Table of work function and surface energy for films with (110) faces that contain molybdenum

Calculated work function and surface energy are given here for 17 films with (110) faces that contain molybdenum. The method is PBEsol, and the program is Quantum ESPRESSO 7.5.

\begin{tabular}{lrrrr}
\hline
crystal & crystal structure & film & work function (eV) & surface energy (J/m²) \\
\hline
ZrAlMoN3(110) & I4mm & 6.5 Å & 3.1 & 1.45 \\
Nb2Mo3(110) & I4/mmm & 6.7 Å & 4.7 & 2.99 \\
W2MoSi6(110) & Fmmm & 7.8 Å & 4.9 & 2.80 \\
W3Mo2(110) & C2/m & 4.2 Å & 4.4 & 3.48 \\
WMo2(110) & I4/mmm & 11.1 Å & 4.7 & 3.28 \\
MoAs(110) & I4\_1md & 4.7 Å & 4.8 & 1.53 \\
Ti2AlMo(110) & Heusler & 4.4 Å & 4.3 & 2.30 \\
Nb2WMo2(110) & C2/m & 8.5 Å & 4.2 & 3.16 \\
WMo(110) & Cmme & 9.0 Å & 4.2 & 3.52 \\
TiMoSi4(110) & F222 & 6.1 Å & 4.3 & 2.63 \\
Mo(110) & bcc & 4.4 Å & 4.5 & 3.05 \\
TiMoN(110) & Imma & 5.9 Å & 3.5 & 2.88 \\
RuMoSi(110) & half-Heusler & 6.1 Å & 4.4 & 2.70 \\
TiMo6(110) & C2/m & 8.6 Å & 4.4 & 3.32 \\
Ta2CoMo(110) & Heusler & 4.4 Å & 4.5 & 2.69 \\
W3Mo4(110) & C2/m & 12.9 Å & 4.5 & 3.50 \\
MoSiGe(110) & I4mm & 4.6 Å & 4.3 & 2.11 \\
\hline
\end{tabular}

Of the crystals in the table, WMo(110) has the highest surface energy, at 3.52 J/m². The lowest surface energy belongs to ZrAlMoN3(110), at 1.45 J/m². In this table the work function and the surface energy show no clear relation. Averaged over the 6 crystals that contain tungsten, the surface energy is 3.29 J/m². Averaged over the others, it is 2.51 J/m².